Below are 12 crystals of space group P4/mmm with their density of states near the Fermi level and Fermi velocity. We computed them with r2SCAN+rVV10, using VASP. The structures were relaxed beforehand with r2SCAN. Unlike the other columns, the mean atomic mass follows directly from the formula.

| crystal | DOS within 0.2 eV of the Fermi level (states/eV per atom) | mean Fermi velocity (×10⁵ m/s) | mean atomic mass (u) |
|---|---|---|---|
| InAgRe2 | 1.0 | 4.223 | 149 |
| PtRu | 1.3 | 4.888 | 148 |
| GaAgRe2 | 0.8 | 4.560 | 138 |
| AlAgRe2 | 0.9 | 4.226 | 127 |
| ZrTaGe2 | 0.5 | 4.902 | 104 |
| NbRh | 0.8 | 6.303 | 98 |
| ZnRu2Ge | 1.0 | 3.785 | 85 |
| HfTiCN | 0.3 | 7.120 | 63 |
| Nb2CN | 0.4 | 7.992 | 53 |
| TiPdSi2 | 0.4 | 4.616 | 53 |
| ZrTiCN | 0.3 | 6.433 | 41 |
| TiVCN | 0.5 | 4.814 | 31 |

The Fermi velocity and the density of states near the Fermi level mostly run against each other: a higher Fermi velocity usually means a lower density of states near the Fermi level. NbRh and TiPdSi2 break the trend. With 6.303 ×10⁵ m/s, the Fermi velocity of NbRh is higher than the 4.616 ×10⁵ m/s of TiPdSi2. The density of states near the Fermi level of NbRh is higher, though: 0.8 states/eV per atom against 0.4 states/eV per atom. PtRu and GaAgRe2 break the trend too. The Fermi velocity is 4.888 ×10⁵ m/s for PtRu and 4.560 ×10⁵ m/s for GaAgRe2, so it is higher for PtRu. The density of states near the Fermi level is 1.3 states/eV per atom for PtRu and 0.8 states/eV per atom for GaAgRe2, so PtRu's density of states near the Fermi level is higher.